### Values of shear modulus, bulk modulus and mean nearest-neighbour distance for crystals that contain aluminium

The shear modulus, bulk modulus and mean nearest-neighbour distance shown here for 18 crystals that contain aluminium come from PET-OMat-S calculations run in UPET. No calculation is needed for the mean atomic mass, since the formula fixes it.

\begin{tabular}{lrrrr}
\hline
crystal & mean atomic mass (u) & shear modulus (GPa) & bulk modulus (GPa) & mean nearest-neighbour distance (Å) \\
\hline
Al4NiPdO8 (F-43m) & 29 & 32 & 180 & 1.9555 \\
AlBiO3 (R3c) & 57 & 68 & 126 & 1.9850 \\
Y3Al2InN6 (P31m) & 43 & 45 & 122 & 2.0406 \\
AlB3As2P2 (Fmm2) & 34 & 88 & 118 & 2.0763 \\
ScAl2InN4 (P2/m) & 34 & 132 & 198 & 2.1223 \\
Zr3Al2W3C4 (P3m1) & 77 & 107 & 183 & 2.2965 \\
Mn2AlCo4Ge (P4/mmm) & 56 & 104 & 218 & 2.4705 \\
GaAlAs2 (Pmn2\_1) & 62 & 39 & 63 & 2.4818 \\
AlCoNi2 (R-3m) & 51 & 74 & 168 & 2.4832 \\
AlGaBiP (P3m1) & 84 & 21 & 48 & 2.4928 \\
AlGa4InAs6 (Cm) & 73 & 35 & 59 & 2.4987 \\
AlFe2Co (P4/mmm) & 49 & 39 & 155 & 2.5133 \\
Al3In9S14 (Pm) & 60 & 15 & 32 & 2.5178 \\
Zn2Al8NiCu (P422) & 39 & 30 & 89 & 2.5246 \\
Al5Ni (P2/m) & 32 & 35 & 98 & 2.6371 \\
Al4AuPd (Cccm) & 69 & 27 & 109 & 2.6581 \\
Ti2AlGa (Pmmm) & 48 & 62 & 108 & 2.8074 \\
Al7Ag (R-3m) & 37 & 27 & 75 & 2.8248 \\
\hline
\end{tabular}

Mn2AlCo4Ge comes out on top for bulk modulus with 218 GPa, while Al3In9S14 sits at the bottom with 32 GPa. On the whole, a higher shear modulus goes along with a higher bulk modulus in this table. Not every pair fits. The shear modulus of Ti2AlGa is higher than that of Al4NiPdO8 (62 GPa against 32 GPa), and still the bulk modulus of Ti2AlGa is lower (108 GPa against 180 GPa). GaAlAs2 and Al4AuPd also go against the trend. GaAlAs2 has the higher shear modulus (39 GPa against 27 GPa), yet its bulk modulus is lower (63 GPa against 109 GPa). The mean bulk modulus is 180 GPa across the 3 crystals that contain cobalt, compared with 107 GPa across the others.